Table of density and volume per atom for crystals that contain nitrogen

The density and volume per atom in this table come from rev-vdW-DF2 calculations in VASP and cover 9 crystals that contain nitrogen.

```
crystal     structure  density (g/cm³)  volume per atom (Å³)
In4IN            P3m1             6.74                24.631
Ga2NCl          P-6m2             3.85                20.378
GaInSbN           R3m             6.59                20.174
Sn2NF          Pmn2_1             5.95                18.862
Al2In2SbN3       P3m1             5.57                16.677
Ga2AsN             Cm             5.73                16.558
ZnSnN2         P2_1/c             6.12                14.385
GaP2N3           Cmcm             4.23                11.365
TiNbN2         P4/mmm             6.82                10.273
```

In this set, density and volume per atom do not seem to be related in any clear way. To get the density, divide the mean atomic mass by the volume per atom. Taking u and Å³ as units, the conversion factor to g/cm³ is 1.6605.